Computed elastic constant C11, lattice parameter a and Young's modulus of selected crystals with the Heusler structure

The following table summarises the elastic constant C11, lattice parameter a and Young's modulus of 10 crystals with the Heusler structure, each calculated with PET-OMat-S as implemented in UPET.

| crystal | C11 (GPa) | a (Å) | Young's modulus (GPa) |
|---|---|---|---|
| Ta2OsMo | 467 | 6.4086 | 320.14 |
| Ta2OsW | 460 | 6.4250 | 327.02 |
| MnFe2Si | 384 | 5.5793 | 329.98 |
| NbAlRu2 | 382 | 6.1971 | 291.16 |
| AlGaRu2 | 285 | 6.0319 | 237.89 |
| NbV2W | 260 | 6.2487 | 68.05 |
| Al2NiRu | 251 | 5.8901 | 217.91 |
| AlNi2Mo | 194 | 5.9049 | 82.25 |
| VCo2Pb | 163 | 6.1352 | 94.02 |
| ScInPd2 | 137 | 6.5870 | 87.97 |

The highest elastic constant C11 in the table belongs to Ta2OsMo, with 467 GPa, and the lowest elastic constant C11 to ScInPd2, with 137 GPa. In most cases, a higher Young's modulus goes together with a higher elastic constant C11. The trend does not hold for VCo2Pb and NbV2W. Although VCo2Pb has the higher Young's modulus of the two (94.02 GPa against 68.05 GPa), its elastic constant C11 is lower than that of NbV2W (163 GPa against 260 GPa).